### Calculated density and lattice parameter a for crystals of space group P-6m2 that contain selenium

Here you will find 16 crystals of space group P-6m2 that contain selenium, each with its density and lattice parameter a as calculated in the unnamed plane-wave code at the r2SCAN+rVV10 level.

```
crystal      density (g/cm³)   a (Å)
La2BeSb2Se               4.7  4.5950
MgPbSe2                  4.9  4.2302
HgSnSe2                  5.7  4.2233
CdSnSe2                  4.8  4.2025
MgSnSe2                  3.8  4.1705
CdGeSe2                  4.6  4.1104
LaVSe4                   5.4  4.0228
TiTaTe2Se2               7.1  3.5676
ZrMoSe4                  6.1  3.4990
VAsSe4                   5.6  3.3920
NbWSe4                   7.6  3.3802
TiMo3Se8                 6.4  3.3473
TiNbW2Se4S4              6.6  3.3187
TaNbW2Se4S4              7.5  3.3159
NbW2MoSe4S4              7.0  3.2786
Mo2Se3S                  6.4  3.2704
```

In general, where the lattice parameter a is larger, the density is lower, with some exceptions. NbWSe4 and Mo2Se3S go against this: NbWSe4 has a lattice parameter a of 3.3802 Å and Mo2Se3S one of 3.2704 Å, but the density is 7.6 g/cm³ for NbWSe4 and 6.4 g/cm³ for Mo2Se3S, so that of NbWSe4 is higher. The largest lattice parameter a belongs to La2BeSb2Se, and the smallest to Mo2Se3S. Splitting the table helps here: 4 crystals contain sulfur, with a mean lattice parameter a of 3.2959 Å, against 3.8951 Å for the others.